This table summarises the defect formation energy, density of states near the Fermi level and maximum shift of a host atom of 10 point defects in crystals that contain aluminium. The values are not measured but were calculated with PBEsol in Quantum ESPRESSO.

```
crystal	crystal structure	defect	defect formation energy (eV)	DOS within 0.4 eV of the Fermi level (states/eV per atom)	max. shift of a host atom (Å)
Hf4Al3	P6/mmm	Hf vacancy (15-fold site), cell of 27 atoms	3.3	0.640	0.07
Ti3AlC	Pm-3m	O interstitial, cell of 41 atoms	-4.2	0.627	0.22
Ti3Al5	Pmmm	Al vacancy (site 3 of 4), cell of 31 atoms	1.9	0.656	0.08
TiNbAlC	P-3m1	Ti interstitial, cell of 33 atoms	3.0	0.451	1.71
Zr4Al2CN	P-3m1	Zr vacancy (next to 3 C), cell of 31 atoms	5.9	0.515	0.12
Ti4Nb3Al9	P4/mmm	Nb vacancy (site 2 of 2), cell of 31 atoms	1.9	0.668	0.07
ScAl2	cubic Laves	Sc vacancy, cell of 23 atoms	2.6	0.501	0.12
Al5Ni2	P6_3/mmc	Al-on-Ni antisite (12-fold site), cell of 28 atoms	2.7	0.344	0.25
Zr2AlC	P6_3/mmc	Zr-on-Al antisite, cell of 32 atoms	0.9	0.479	0.09
Ti2Al5	R-3m	Al-on-Ti antisite, cell of 28 atoms	-0.6	0.617	0.06
```

As a rule, though with some exceptions, the crystals with a larger maximum shift of a host atom are those with a lower density of states near the Fermi level. The O interstitial in Ti3AlC departs from this trend. Its maximum shift of a host atom is larger than that of the Zr-on-Al antisite in Zr2AlC (0.22 Å against 0.09 Å), yet its density of states near the Fermi level is higher (0.627 states/eV per atom against 0.479 states/eV per atom).

Defect energies are reported for neutral defects, with atoms exchanged against the pure elements.